For 18 crystals that contain barium, the elastic constant C33, formation energy and elastic constant C44 were calculated with PBEsol using the unnamed code, and the results are collected in the following table. These calculations say nothing about whether every crystal listed can actually be made, and some exist only on paper.

```
crystal       structure  C33 (GPa)  formation energy (eV/atom)  C44 (GPa)
BaNbS3         P6_3/mmc      159.4                     -1.5692          4
Ba6SiGeO2        P4/mmm       84.7                     -1.3061         25
Ba2ZrHfO6        P4/mmm      333.0                     -3.4039         89
BaBi              P-6m2       53.9                     -0.8812         17
Ba5Ta2Nb2O15      P-3m1      189.0                     -3.0761         53
Ba2TaInO6        P4/mmm      235.1                     -2.7076         74
BaPt4Si4           I4/m      304.8                     -0.8710         38
Ba3ZrPb2O9        P-3m1      223.8                     -2.3098         82
Ba3SnO5          I4/mcm      121.0                     -2.3789         44
Ba2TaAlO6        P4/mmm      245.8                     -3.0688        124
BaNbSb2          I4/mmm       85.6                     -0.5700         32
Ba3ZrNb2O9        P-3m1      282.5                     -3.0949        109
Ba2ScTaO6        P4/mmm      270.4                     -3.2403         90
BaAs              P-6m2       52.6                     -1.0326         17
Ba3ZrTi2O9        P-3m1      315.6                     -3.2750        109
Ba2NbAlO6        P4/mmm      246.7                     -3.0028        121
Ba2TaRuO6        P4/mmm      364.9                     -2.5385         87
Ba2TaGaO6        P4/mmm      221.3                     -2.8048        107
```

A higher elastic constant C44 usually goes together with a lower formation energy in this table. Not every pair follows this rule. With 124 GPa against 89 GPa, Ba2TaAlO6 has a higher elastic constant C44 than Ba2ZrHfO6, but its formation energy is higher: -3.0688 eV/atom compared with -3.4039 eV/atom. BaPt4Si4 and BaNbS3 also do not follow the tendency. Of the two, BaPt4Si4 has the higher elastic constant C44, 38 GPa against 4 GPa. Its formation energy, however, is higher, at -0.8710 eV/atom against -1.5692 eV/atom for BaNbS3. In this set, Ba2TaAlO6 stands at the top in elastic constant C44, with 124 GPa, and BaNbS3 at the bottom, with 4 GPa. Grouping the table shows a difference in elastic constant C44: a mean of 86 GPa for the 13 crystals that contain oxygen, and 22 GPa for the rest. In the series Ba2TaAlO6 124 GPa, Ba2TaGaO6 107 GPa, Ba2TaInO6 74 GPa, only one element changes, moving down a group of the periodic table, and the elastic constant C44 falls at each step.